Here we compare 8 crystals that contain selenium. We calculate their maximum atomic spin moment and density with PBEsol, using GPAW.

| crystal | structure | max. spin moment of an atom (μB) | density (g/cm³) |
|---|---|---|---|
| VAlSe2O2 | Cmmm | 1.421 | 5.16 |
| RbMn2AsSe | I-4m2 | 3.771 | 4.29 |
| V2CuSe4 | spinel | 1.532 | 5.88 |
| MnBi2Se4 | C2/m | 4.073 | 7.35 |
| Cr3Ag2TeSe4S2 | P3 | 0.696 | 6.69 |
| KVSe2 | R3m | 1.863 | 4.50 |
| Sc4MnZnSe8 | F-43m | 4.047 | 4.74 |
| VSnSe4 | Pc | 1.151 | 6.08 |

Knowing the maximum atomic spin moment of a crystal in this table tells us little about its density. Of all entries, MnBi2Se4 shows the highest density (7.35 g/cm³), while RbMn2AsSe shows the lowest density (4.29 g/cm³). The maximum atomic spin moment hardly separates MnBi2Se4 (4.073 μB) from Sc4MnZnSe8 (4.047 μB), but the density does, with 7.35 g/cm³ against 4.74 g/cm³.